Volume per atom, formation energy and net spin moment per atom outside the frozen 4f shells of crystals that contain vanadium

In the table that follows, each of 7 crystals that contain vanadium is listed with its volume per atom, formation energy and net spin moment per atom outside the frozen 4f shells, as calculated in VASP 6.6.1 with PBE+U.

```json
[
  {"crystal": "NdVO4", "structure": "I4_1/amd", "volume per atom (Å³)": 14.98, "formation energy (eV/atom)": -3.18, "net moment per atom, without frozen 4f (μB)": 0.000},
  {"crystal": "NdGd3V4O16", "structure": "C222", "volume per atom (Å³)": 14.47, "formation energy (eV/atom)": -3.17, "net moment per atom, without frozen 4f (μB)": 0.875},
  {"crystal": "Ba2TmVO6", "structure": "Fm-3m", "volume per atom (Å³)": 14.17, "formation energy (eV/atom)": -3.24, "net moment per atom, without frozen 4f (μB)": 0.000},
  {"crystal": "DyVO4", "structure": "I4_1/amd", "volume per atom (Å³)": 13.75, "formation energy (eV/atom)": -3.22, "net moment per atom, without frozen 4f (μB)": 0.000},
  {"crystal": "PrNbVO6", "structure": "C2", "volume per atom (Å³)": 13.21, "formation energy (eV/atom)": -3.15, "net moment per atom, without frozen 4f (μB)": 0.111},
  {"crystal": "SmV2BiO6", "structure": "P1", "volume per atom (Å³)": 12.56, "formation energy (eV/atom)": -2.64, "net moment per atom, without frozen 4f (μB)": 0.000},
  {"crystal": "CaPrV2O6", "structure": "Pmn2_1", "volume per atom (Å³)": 11.83, "formation energy (eV/atom)": -3.06, "net moment per atom, without frozen 4f (μB)": 0.300}
]
```

The formation energy ranges from -3.24 eV/atom for Ba2TmVO6 up to -2.64 eV/atom for SmV2BiO6. There is a general tendency for the formation energy to be lower in crystals whose volume per atom is larger, even if not every pair follows it. One exception is NdVO4 compared with Ba2TmVO6. Its volume per atom of 14.98 Å³ exceeds the 14.17 Å³ of Ba2TmVO6, while its formation energy of -3.18 eV/atom is higher than the -3.24 eV/atom of Ba2TmVO6. These results say nothing about whether each crystal can be made in practice, and a few of them exist so far only on paper.